All values in the table were calculated with PET-MAD-S 1.6 using UPET 0.3.1. They cover the minimum optical phonon frequency, maximum zone-centre phonon frequency without LO shift and volume per atom of 7 crystals that contain nitrogen.

| crystal | structure | min. optical phonon at Γ (cm⁻¹) | max. phonon at Γ, no LO shift (cm⁻¹) | volume per atom (Å³) |
|---|---|---|---|---|
| Y2Al2BN5 | R3m | -325.1 | 1126.0 | 12.57 |
| B2PN | P3m1 | 300.1 | 1001.2 | 8.82 |
| Al2Ga3InN6 | Cm | 113.3 | 767.4 | 11.70 |
| ZrHfTi2N4 | Pmm2 | 155.9 | 682.0 | 10.67 |
| TaVN2 | Pmm2 | 236.1 | 667.3 | 9.79 |
| Al3GaSb3N | Cm | -118.8 | 642.6 | 23.43 |
| Zr3CN2 | Immm | 165.7 | 551.3 | 12.45 |

Volume per atom and minimum optical phonon frequency mostly move in opposite directions in this set. Al3GaSb3N has a larger volume per atom than Y2Al2BN5, 23.43 Å³ against 12.57 Å³, but a higher minimum optical phonon frequency, -118.8 cm⁻¹ against -325.1 cm⁻¹. This runs against the trend. Y2Al2BN5 and Zr3CN2 are close in volume per atom, at 12.57 Å³ and 12.45 Å³, yet their minimum optical phonon frequency differs markedly, -325.1 cm⁻¹ for Y2Al2BN5 and 165.7 cm⁻¹ for Zr3CN2. Phonon table: negative frequencies are imaginary and show that the structure is not stable in this form.